**Longitudinal speed of sound, minimum optical phonon frequency and elastic constant C33 in a set of crystals of four elements**

The table lists 12 crystals of four elements with their longitudinal speed of sound, minimum optical phonon frequency and elastic constant C33. All values were calculated with GFN1-xTB in tblite 0.8.0.

| crystal | structure | longitudinal speed of sound (km/s) | min. optical phonon at Γ (cm⁻¹) | C33 (GPa) |
|---|---|---|---|---|
| Al2Ga5SbAs6 | R3m | 4.25 | 17.3 | 109.98 |
| Al4In3As3P4 | R3m | 4.78 | 10.8 | 103.89 |
| Al2Ga4As5P | P3m1 | 4.76 | 31.1 | 121.71 |
| GaIn4AsP4 | R3m | 4.58 | 24.8 | 117.47 |
| Al2Ga3As2P3 | R3m | 5.42 | 43.1 | 122.93 |
| Ga4SbAs2P | P-42m | 4.48 | 53.3 | 86.75 |
| Si3Ge3SnC | P3m1 | 5.45 | 48.7 | 138.34 |
| AlGa3TlAs5 | R3m | 3.87 | 21.3 | 95.21 |
| AlGa2In3P6 | P3m1 | 5.24 | 32.6 | 145.51 |
| AlB4As4N | R3m | 7.52 | 74.9 | 329.19 |
| GaIn4As2P3 | R3m | 4.30 | 23.6 | 110.76 |
| Al2InAsP4 | P3m1 | 5.21 | 56.2 | 114.19 |

Compare the elastic constant C33 with the longitudinal speed of sound. In most cases the crystal whose elastic constant C33 is higher also has the higher longitudinal speed of sound. Compare Al2Ga5SbAs6 and Ga4SbAs2P. Al2Ga5SbAs6 has the higher elastic constant C33, 109.98 GPa against 86.75 GPa. But its longitudinal speed of sound, 4.25 km/s, is lower than the 4.48 km/s of Ga4SbAs2P. Of all the crystals here, AlB4As4N has the highest longitudinal speed of sound: 7.52 km/s. At the other end sits AlGa3TlAs5, with 3.87 km/s.